The table below lists the shear modulus, transverse speed of sound and minimum optical phonon frequency of 13 crystals of three elements, all calculated with rigid-ion Morse in LAMMPS.

| crystal | shear modulus (GPa) | transverse speed of sound (km/s) | min. optical phonon at Γ (cm⁻¹) |
|---|---|---|---|
| CrFeO3 (R3c) | 114.3 | 4.6 | 223.56 |
| MgSnO3 (R-3) | 68.9 | 3.5 | 166.32 |
| Zr3GeO8 (Cmmm) | 126.6 | 4.8 | 163.15 |
| MgGeO3 (Pnma) | 125.9 | 5.0 | 129.74 |
| MgZn5O6 (P31m) | 37.5 | 2.7 | 115.52 |
| Zn2SiO4 (Pbam) | 92.5 | 4.0 | 99.46 |
| BaSr2O3 (P-3m1) | 36.6 | 2.6 | 88.83 |
| GeSnO4 (F-43m) | 20.4 | 2.7 | 86.59 |
| Ca2ZnO3 (P-3m1) | 54.5 | 3.5 | 80.19 |
| Sr6GeO8 (Fm-3m) | 45.5 | 3.1 | 79.61 |
| CaZnO2 (R3m) | 64.2 | 3.6 | 72.81 |
| TiSiO4 (Fmmm) | 23.2 | 3.5 | -48.74 |
| Sr3TiO5 (I4/mcm) | 35.6 | 2.8 | -62.02 |

Crystals with a higher shear modulus mostly have a higher transverse speed of sound as well, although the trend is not strict. MgZn5O6 and TiSiO4 break the pattern: MgZn5O6 has the higher shear modulus of the two (37.5 GPa versus 23.2 GPa), and still its transverse speed of sound (2.7 km/s) is lower than that of TiSiO4 (3.5 km/s). A negative number in the frequency column stands for an imaginary phonon frequency, so a structure that shows one is not stable in this form.